## Computed gap between filled and empty levels, distance to the site's neighbours and change in volume per atom across caesium-doped crystals that contain chlorine

For 7 caesium-doped crystals that contain chlorine, the gap between filled and empty levels, distance to the site's neighbours and change in volume per atom shown below come from calculations with PBEsol, run in VASP 6.6.1.

<table>
<tr><th>crystal</th><th>crystal structure</th><th>defect</th><th>gap between filled and empty levels (eV)</th><th>mean distance to neighbours (Å)</th><th>change in volume (%)</th></tr>
<tr><td>AgCl</td><td>rock salt</td><td>Cs-doped, cell of 32 atoms</td><td>1.0</td><td>3.38</td><td>9.6</td></tr>
<tr><td>K2NaCl3</td><td>P-3m1</td><td>Cs-doped, cell of 24 atoms</td><td>4.9</td><td>3.26</td><td>3.2</td></tr>
<tr><td>KCl</td><td>rock salt</td><td>Cs-doped, cell of 32 atoms</td><td>5.0</td><td>3.29</td><td>2.4</td></tr>
<tr><td>K2PtCl6</td><td>Fm-3m</td><td>Cs-doped, cell of 36 atoms</td><td>1.7</td><td>3.53</td><td>1.9</td></tr>
<tr><td>Rb2PtCl6</td><td>Fm-3m</td><td>Cs-doped, cell of 36 atoms</td><td>1.8</td><td>3.56</td><td>1.2</td></tr>
<tr><td>K2SnCl6</td><td>P2_1/c</td><td>Cs-doped, cell of 36 atoms</td><td>2.8</td><td>3.49</td><td>1.2</td></tr>
<tr><td>Rb2ZnNiCl6</td><td>P-3m1</td><td>Cs-doped, cell of 30 atoms</td><td>1.2</td><td>3.58</td><td>1.1</td></tr>
</table>

Where the distance to the site's neighbours is larger, the change in volume per atom is mostly smaller. Cs-doped AgCl and Cs-doped K2NaCl3 go against this tendency. Cs-doped AgCl has the larger distance to the site's neighbours (3.38 Å against 3.26 Å), yet its change in volume per atom is larger than that of Cs-doped K2NaCl3: 9.6 % compared with 3.2 %. Looking at change in volume per atom alone, Cs-doped AgCl leads with 9.6 %, and Cs-doped Rb2ZnNiCl6 trails with 1.1 %.